Listed below are the density and volume per atom of 7 crystals with the antifluorite structure that contain boron, as obtained from calculations at the PBE level with VASP. Unlike the other columns, the mean atomic mass is not a result of the calculations but is obtained from the formula of each crystal.

```
crystal  density (g/cm³)  volume per atom (Å³)  mean atomic mass (u)
Li2B                 1.0                 13.71                   8.2
B2F                  1.8                 12.44                  13.5
B2Te                 5.1                 16.22                  49.7
Zr2B                 6.2                 17.37                  64.4
Nb2B                 7.3                 14.90                  65.5
Cs2B                 3.2                 48.02                  92.2
Hf2B                12.2                 16.75                 122.6
```

A positive relation between mean atomic mass and density is apparent. Crystals whose mean atomic mass is higher generally have a higher density, though not in every case. Cs2B and Zr2B go against this tendency. Cs2B has the higher mean atomic mass of the two (92.2 u against 64.4 u). Yet its density is lower: 3.2 g/cm³ against 6.2 g/cm³. The lower density of Cs2B despite its heavier atoms is explained by the room they occupy: the volume per atom is 48.02 Å³, compared with 17.37 Å³ for Zr2B. Among the crystals in the table, Hf2B has the highest density, at 12.2 g/cm³, and Li2B has the lowest density, at 1.0 g/cm³.